Calculations with PBEsol, run in VASP, supply the mean nearest-neighbour distance, density and formation energy of the 11 crystals of four elements in the table.

| crystal | structure | mean nearest-neighbour distance (Å) | density (g/cm³) | formation energy (eV/atom) |
|---|---|---|---|---|
| Mg3FeSi2O8 | Pmc2_1 | 1.76 | 3.5 | -2.61 |
| HfSi2SnO8 | Imm2 | 1.81 | 6.6 | -2.62 |
| LuAl2BiO6 | P4/mmm | 2.00 | 8.7 | -2.68 |
| ScPb2PO6 | P4/mmm | 2.01 | 8.2 | -1.90 |
| NaInFe4O8 | F-43m | 2.02 | 5.1 | -1.26 |
| Ti4Nb2CN5 | P-3m1 | 2.13 | 6.5 | -1.52 |
| TiTaSn2O6 | Fm-3m | 2.14 | 7.5 | -2.21 |
| MnFeNi9Pd | P4mm | 2.47 | 9.4 | -0.04 |
| Zr3Ru2MoSi3 | Amm2 | 2.56 | 7.7 | -0.92 |
| Rb4PdPtCl8 | I4/mmm | 2.59 | 3.5 | -1.41 |
| Ge3SnSe3S | Pmm2 | 2.67 | 5.6 | -0.28 |

MnFeNi9Pd has the highest formation energy in the table, -0.04 eV/atom, and LuAl2BiO6 the lowest, -2.68 eV/atom. As a rule, the crystals with the higher formation energy also show the larger mean nearest-neighbour distance.

One exception involves Mg3FeSi2O8 and LuAl2BiO6. Although Mg3FeSi2O8 has the higher formation energy, with -2.61 eV/atom against -2.68 eV/atom, its mean nearest-neighbour distance of 1.76 Å is smaller than that of LuAl2BiO6, 2.00 Å. Of the crystals in the table, 6 contain oxygen. Their mean formation energy is -2.21 eV/atom, against -0.83 eV/atom for the remainder.